Crystals of space group Cm and their calculated net spin moment per atom and formation energy

For 12 crystals of space group Cm, I calculated the net spin moment per atom and formation energy with PBE+U, using VASP 6.6.1. The values are collected below. Unlike the other columns, the mean atomic mass is taken from the formula rather than from any calculation.

| crystal | net moment per atom (μB) | formation energy (eV/atom) | mean atomic mass (u) |
|---|---|---|---|
| CsCoSn3O8 | 0.308 | -1.90 | 52.0 |
| BaSr3Ni4F16 | 0.000 | -3.28 | 39.1 |
| KVAl10O17 | 0.069 | -3.28 | 21.8 |
| Cd7NiO8 | 0.127 | -1.30 | 60.8 |
| Li4Ti5Fe3O16 | 0.143 | -2.80 | 24.7 |
| Li4V5Cr3O16 | 0.536 | -2.46 | 24.8 |
| CsCoB3F12 | 0.176 | -3.09 | 26.6 |
| Rb4VSbO5 | 0.000 | -1.86 | 54.1 |
| SrLaNi3O7 | 0.000 | -1.89 | 42.9 |
| Na4Co3O6 | 0.538 | -1.50 | 28.1 |
| V5Bi3O14 | 0.091 | -2.10 | 50.3 |
| LiCr3Al8O17 | 0.103 | -3.06 | 22.4 |

Although the net spin moment per atom is almost identical for Li4V5Cr3O16 (0.536 μB) and Na4Co3O6 (0.538 μB), the formation energy differs markedly: -2.46 eV/atom against -1.50 eV/atom. I see no clear relation between the net spin moment per atom and the formation energy in this table.

Some of the crystals considered exist only on paper, and calculations of this type do not indicate which of them can be made.